Below are the formation energy and net spin moment per atom of 7 crystals of space group P4/mmm that contain copper. These were computed, not measured. We used PBE as run in Quantum ESPRESSO 7.5. We did not calculate the mean atomic mass. We read it off the chemical formula.

```
crystal	formation energy (eV/atom)	net moment per atom (μB)	mean atomic mass (u)
MnCuPb2O4	-1.0719	0.00	74.6
Fe2NiCu	0.0332	1.52	58.5
Al4CoNiCu2	-0.4141	0.06	44.1
MnAl2Cu	-0.2489	0.56	43.1
MnCu3	0.0988	0.92	61.4
Nb2CoCu	0.0155	0.00	77.1
Co2Cu2N	0.4004	0.58	51.8
```

We saw a tendency in the table. Where the formation energy was higher, the net spin moment per atom was mostly larger too. An exception appeared with Co2Cu2N. Its formation energy of 0.4004 eV/atom exceeded the 0.0332 eV/atom of Fe2NiCu. Its net spin moment per atom of 0.58 μB was nonetheless smaller than that of Fe2NiCu, which was 1.52 μB. Among the crystals that contain manganese, 3 in all, the formation energy averaged -0.4073 eV/atom. The remaining crystals averaged 0.0087 eV/atom. Of all the crystals, Co2Cu2N reached the highest formation energy: 0.4004 eV/atom. MnCuPb2O4 had the lowest formation energy: -1.0719 eV/atom.